Calculated values of mean nearest-neighbour distance and lattice parameter c across crystals with the wurtzite structure

For 17 crystals with the wurtzite structure, we report the mean nearest-neighbour distance and lattice parameter c as obtained from calculations with PET-MAD-S 1.6, run in UPET. The mean atomic mass is included for reference and comes from the formula, not from the calculations.

```
crystal,mean nearest-neighbour distance (Å),c (Å),mean atomic mass (u)
HgSe,2.682,7.20,140
LaTe,3.114,9.12,133
WAs,2.536,8.76,129
TaAs,2.561,9.01,128
InSe,2.762,8.78,97
AgBr,2.698,7.04,94
MgTe,2.800,7.47,76
InS,2.644,8.45,73
InSi,2.574,7.60,71
BeTe,2.452,6.58,68
LiI,2.767,7.35,67
GeS,2.508,5.46,52
CuCl,2.298,6.25,49
LiBr,2.529,6.71,43
VN,1.879,5.37,32
BP,1.963,5.30,21
LiF,1.859,4.75,13
```

The mean nearest-neighbour distances and lattice parameters c in the table broadly rise together, so that a crystal with a larger mean nearest-neighbour distance usually also has a larger lattice parameter c. Set against TaAs, LiI breaks the pattern: with 2.767 Å its mean nearest-neighbour distance is larger than the 2.561 Å of TaAs, but with 7.35 Å its lattice parameter c is smaller than the 9.01 Å of TaAs.

Although the mean nearest-neighbour distance of WAs is close to that of GeS, at 2.536 Å compared with 2.508 Å, the two crystals have clearly different lattice parameters c, 8.76 Å for WAs and 5.46 Å for GeS. The mean nearest-neighbour distance is largest for LaTe, with 3.114 Å, and smallest for LiF, with 1.859 Å.